### Calculated formation energy, shear modulus and Poisson's ratio of crystals of three elements

For each of 12 crystals of three elements, the table records the formation energy, shear modulus and Poisson's ratio as calculated with PBEsol in VASP.

```
crystal	formation energy (eV/atom)	shear modulus (GPa)	Poisson's ratio
ScZr3N4 (Pm-3m)	-2.0305	166.51	0.2348
ZrTi3N2 (Amm2)	-1.4284	117.20	0.2621
Al4CuMo (I4/mmm)	-0.1829	71.45	0.2351
TiTaCu (P4/nmm)	-0.0707	65.88	0.3197
AlCuPt (Imm2)	-0.6128	65.79	0.3432
Ti2AlCu (Pmmm)	-0.2354	56.44	0.3077
LuTi3H8 (Pm-3m)	-0.5947	39.88	0.3642
GeSnS2 (P4/mmm)	-0.3192	38.80	0.2516
ZnTlF3 (cubic perovskite)	-2.0857	32.08	0.3328
Hf3Sn3N8 (R3)	-0.6738	27.94	0.3851
LiGaS2 (I-42d)	-1.0426	21.48	0.3027
K2AgP (Cmcm)	-0.3405	12.78	0.2830
```

In this table the highest formation energy belongs to TiTaCu (-0.0707 eV/atom) and the lowest to ZnTlF3 (-2.0857 eV/atom). Across the table, the formation energy does not follow the Poisson's ratio in any evident way. Splitting the table gives a mean formation energy of -0.2755 eV/atom for the 4 crystals that contain copper and of -1.0644 eV/atom for all others.